**Calculated formation energy and band gap for crystals that contain scandium**

The table lists the formation energy and band gap of 16 crystals that contain scandium, calculated with PBE in GPAW.

\begin{tabular}{lrrr}
\hline
crystal & structure & formation energy (eV/atom) & band gap (eV) \\
\hline
Sr2ScTaO6 & Fm-3m & -3.1688 & 3.2 \\
Sc4InN5 & C2/m & -1.4398 & 0.8 \\
Sc3AlIn2N6 & P3m1 & -0.9579 & 1.5 \\
MgSc & CsCl type & -0.0392 & 0.0 \\
ScCuP2 & P4/nmm & -0.8217 & 0.0 \\
YSc4Al2N7 & C2/m & -1.5293 & 0.4 \\
Sc3RuC4 & Immm & -0.5485 & 0.0 \\
CsScCl3 & cubic perovskite & -1.9646 & 0.0 \\
Sc2Se3 & R-3c & -1.6724 & 1.1 \\
Li2ScTiRh4 & R-3m & -0.6116 & 0.0 \\
ScInSn & half-Heusler & 0.0286 & 0.0 \\
Sc2Al & P6\_3/mmc & -0.3563 & 0.0 \\
ScAl2InN4 & Cmmm & -0.7533 & 1.8 \\
ScRe5Sn2C2 & I4/mmm & 0.2650 & 0.0 \\
RbK2ScCl6 & Fm-3m & -2.0387 & 4.1 \\
SrSc2PbO6 & R32 & -2.5236 & 0.5 \\
\hline
\end{tabular}

As a rule, a higher formation energy goes with a smaller band gap, though not in every case. Compare ScAl2InN4 (formation energy -0.7533 eV/atom, band gap 1.8 eV) with CsScCl3 (formation energy -1.9646 eV/atom, band gap 0.0 eV). The formation energy is higher for ScAl2InN4, but the band gap is larger, contrary to the tendency. A further case is given by Sc3AlIn2N6, whose formation energy is -0.9579 eV/atom and thus higher than that of SrSc2PbO6 (-2.5236 eV/atom). Its band gap, however, is larger: 1.5 eV for Sc3AlIn2N6 against 0.5 eV for SrSc2PbO6. No crystal in the table exceeds the formation energy of ScRe5Sn2C2, which is 0.2650 eV/atom, and none falls below that of Sr2ScTaO6, which is -3.1688 eV/atom.